### Crystals of space group Cmmm: density of states near the Fermi level and net spin moment per atom

The following table brings together 13 crystals of space group Cmmm, with density of states near the Fermi level and net spin moment per atom for each, as calculated with PBE in the program FLEUR.

| crystal | DOS within 0.2 eV of the Fermi level (states/eV per atom) | net moment per atom (μB) |
|---|---|---|
| Mn2AlB2 | 0.5 | 0.1 |
| Mn2AlGa2 | 0.6 | 1.0 |
| Fe2NiPt | 0.6 | 1.6 |
| Fe5Co3 | 0.6 | 2.3 |
| Fe4PdPt3 | 0.7 | 1.6 |
| Fe2Ni3Pt3 | 0.8 | 1.2 |
| Fe7Pt | 0.9 | 2.2 |
| Fe7Pd | 0.9 | 2.2 |
| Fe4Co3Pd | 1.0 | 2.1 |
| Fe4Co3Ni | 1.0 | 2.1 |
| Fe7Ni | 1.0 | 2.1 |
| Ni3Pt | 1.6 | 0.6 |
| Ni3Pd | 1.7 | 0.6 |

The net spin moment per atom spans a range from 0.1 μB for Mn2AlB2 up to 2.3 μB for Fe5Co3. In this set of crystals, the net spin moment per atom does not appear to depend in any clear way on the density of states near the Fermi level. Taken as a group, the 9 crystals that contain iron reach an average net spin moment per atom of 1.9 μB, whereas the rest average 0.6 μB.